Films that contain gallium: ionisation energy and electron affinity

The table lists the ionisation energy and electron affinity of 15 films that contain gallium. All values were calculated with LDA in SIESTA 5.4.2. These calculations use structures that were relaxed with PBE.

| crystal | crystal structure | film | ionisation energy (eV) | electron affinity (eV) |
|---|---|---|---|---|
| Ga2SbAs(11-20) | R3m | 6.4 Å | 4.941 | 4.76 |
| AlGaO3(10-11) | R-3 | 8.1 Å | 7.497 | 5.00 |
| Al3GaSb3As(11-20) | R3m | 6.5 Å | 5.017 | 4.88 |
| Ga2In3AsP4(11-20) | R3m | 8.2 Å | 5.284 | 4.00 |
| Al3Ga2Sb4As(100) | Imm2 | 8.7 Å | 4.829 | 4.22 |
| Ga5As4P(11-20) | R3m | 6.0 Å | 5.266 | 4.90 |
| GaAlN2(11-20) | R3m | 9.5 Å | 5.938 | 3.94 |
| GaInAs2(11-20) | R3m | 6.3 Å | 5.157 | 4.72 |
| Ga3InN4(010) | Cm | 8.3 Å | 5.777 | 4.74 |
| GaSb(110) | zinc blende | 17.6 Å | 4.566 | 4.24 |
| Ga2Se3(010) | Cc | 12.0 Å | 5.563 | 4.41 |
| GaIn2SbAs2(11-20) | P3m1 | 4.4 Å | 5.241 | 3.86 |
| AlGaIn2N4(11-20) | P3m1 | 6.7 Å | 5.729 | 4.78 |
| GaAs(10-10) | wurtzite | 10.5 Å | 5.053 | 4.17 |
| AlGaInP3(11-20) | P3m1 | 6.0 Å | 5.590 | 5.00 |

For these crystals, the ionisation energy and the electron affinity appear unrelated. Ga5As4P(11-20) and GaIn2SbAs2(11-20) have nearly the same ionisation energy: 5.266 eV and 5.241 eV. Their electron affinity differs clearly: 4.90 eV against 3.86 eV.